We calculated formation energy, mean nearest-neighbour distance, density of states near the Fermi level and density for 15 crystals of space group P4/mmm with PBE+rVV10L, running VASP. The values follow.

```
crystal,formation energy (eV/atom),mean nearest-neighbour distance (Å),DOS within 0.2 eV of the Fermi level (states/eV per atom),density (g/cm³)
ZrNbC2,-0.7439,2.2909,0.32,7.1
TaW2Mo,-0.0753,2.7714,0.38,16.3
NiCu6Pt,-0.0559,2.5407,0.49,10.8
NbVC2,-0.4352,2.1681,0.53,6.8
Sr5AlHg4,-0.4674,3.4289,0.64,6.7
Sr5AlCd4,-0.2806,3.4649,0.69,4.7
TaNbW2,-0.0686,2.7993,0.69,15.8
HfWO4,-2.4891,2.1451,0.74,11.4
NiPtMo6,0.0050,2.7292,0.85,11.5
Mn2FePt,-0.0820,2.5285,0.88,11.7
Fe6NiPt,-0.0132,2.4978,0.92,10.0
Mn2FeNi,0.0495,2.4628,0.92,8.0
Mn2FeCo,0.0365,2.4374,0.98,8.3
Co6NiPt,-0.0168,2.4861,1.13,11.0
TiTaW2,-0.0011,2.7764,1.23,15.0
```

TiTaW2 has the highest density of states near the Fermi level in the table, 1.23 states/eV per atom. The lowest belongs to ZrNbC2, with 0.32 states/eV per atom. Crystals with a higher formation energy mostly have a higher density of states near the Fermi level as well. TaW2Mo and HfWO4 go against this tendency. The formation energy of TaW2Mo is −0.0753 eV/atom and that of HfWO4 is −2.4891 eV/atom, but the density of states near the Fermi level of TaW2Mo, 0.38 states/eV per atom, is lower than that of HfWO4, 0.74 states/eV per atom. The 3 crystals that contain niobium have a mean density of states near the Fermi level of 0.51 states/eV per atom, the others one of 0.82 states/eV per atom.